### Computed values for crystals of space group C2 that contain oxygen: band gap, mean nearest-neighbour distance and minimum optical phonon frequency

The table below lists the band gap, mean nearest-neighbour distance and minimum optical phonon frequency of 9 crystals of space group C2 that contain oxygen, all calculated with PBEsol in VASP 6.6.1.

```
crystal    band gap (eV)  mean nearest-neighbour distance (Å)  min. optical phonon at Γ (cm⁻¹)
In3Cu5O4            0.00                                 1.94                            23.92
Te8O                0.30                                 2.61                            27.85
TiC2O6              3.28                                 1.42                           104.15
Li2TaNbO6           3.76                                 1.98                            67.94
HfTi2O6             3.80                                 1.82                            52.47
B3BiO6              3.87                                 1.45                           125.54
KLiTa2O6            4.22                                 2.04                            63.41
B3AsO6              4.61                                 1.42                           126.35
SiO2                5.73                                 1.62                            48.50
```

A higher minimum optical phonon frequency mostly goes together with a smaller mean nearest-neighbour distance in this table, although some crystals depart from this. The tendency does not hold for Li2TaNbO6 and SiO2. Here the crystal with the higher minimum optical phonon frequency, Li2TaNbO6 (67.94 cm⁻¹ against 48.50 cm⁻¹), has the larger mean nearest-neighbour distance: 1.98 Å against 1.62 Å.